12 point defects in crystals that contain cadmium were calculated with PBEsol in the unnamed code. The table gives their distance to the site's neighbours and change in volume per atom.

| crystal | crystal structure | defect | mean distance to neighbours (Å) | change in volume (%) |
|---|---|---|---|---|
| Zn5Cd5Te8S2 | Cm | Al-doped, cell of 40 atoms | 2.68 | 1.045 |
| CdPb3Te4 | R-3m | Cu-doped, cell of 32 atoms | 2.86 | −1.980 |
| CdPb4Te5 | I4/m | Sb-doped, cell of 40 atoms | 3.07 | −0.397 |
| CdSnSb2 | R3m | P-doped, cell of 28 atoms | 2.65 | −2.025 |
| MgZnCd2S4 | Pm | 6.25% Cl | 2.66 | 1.798 |
| CdSe | wurtzite | Si-doped, cell of 36 atoms | 2.57 | −0.113 |
| Cd2SeS | P-4m2 | As-doped, cell of 32 atoms | 2.57 | 0.611 |
| AlCdBiTe | R3m | P-doped, cell of 28 atoms | 2.45 | −2.468 |
| CdGeAs2 | I-42d | Ga-doped, cell of 32 atoms | 2.44 | −0.245 |
| CdS | rock salt | Sc-doped, cell of 32 atoms | 2.62 | 0.138 |
| CdSnO3 | Pnma | Ga-doped, cell of 40 atoms | 2.02 | −1.244 |
| Zn2Cd2HgS5 | R3m | Cu-doped, cell of 40 atoms | 2.33 | −0.756 |

The distance to the site's neighbours is largest for Sb-doped CdPb4Te5 at 3.07 Å and smallest for Ga-doped CdSnO3 at 2.02 Å. Change in volume per atom and distance to the site's neighbours look unrelated across these entries.